# Data on crystals of space group P4/mmm that contain platinum: density, formation energy and mean nearest-neighbour distance

This table collects the calculated density, formation energy and mean nearest-neighbour distance of 8 crystals of space group P4/mmm that contain platinum. All values come from PBEsol calculations carried out in Quantum ESPRESSO 7.5.

\begin{tabular}{lrrr}
\hline
crystal & density (g/cm³) & formation energy (eV/atom) & mean nearest-neighbour distance (Å) \\
\hline
CoPtSi2 & 10.54 & -0.345 & 2.4634 \\
Cu5Pt & 11.86 & -0.039 & 2.4917 \\
K2PtCl4 & 3.49 & -1.389 & 2.5539 \\
Ni3PtGe4 & 10.32 & -0.114 & 2.5622 \\
Rb2PtCl4 & 3.83 & -1.401 & 2.5930 \\
NiPt & 16.44 & -0.086 & 2.6025 \\
Cs2PtCl4 & 4.02 & -1.433 & 2.6383 \\
ZnPt & 15.55 & -0.566 & 2.6486 \\
\hline
\end{tabular}

The highest formation energy in the table belongs to Cu5Pt, at -0.039 eV/atom, and the lowest to Cs2PtCl4, at -1.433 eV/atom. Where the density is higher, the formation energy is generally higher too. Compare Cs2PtCl4 with K2PtCl4: the density is 4.02 g/cm³ for Cs2PtCl4 and 3.49 g/cm³ for K2PtCl4, so higher for Cs2PtCl4, whereas the formation energy of Cs2PtCl4, -1.433 eV/atom, is lower than that of K2PtCl4, -1.389 eV/atom. The series K2PtCl4 -1.389 eV/atom, Rb2PtCl4 -1.401 eV/atom, Cs2PtCl4 -1.433 eV/atom, in which one element moves down its group, shows a formation energy that falls at every step. The 3 crystals that contain chlorine have a mean formation energy of -1.408 eV/atom, against -0.230 eV/atom for the rest.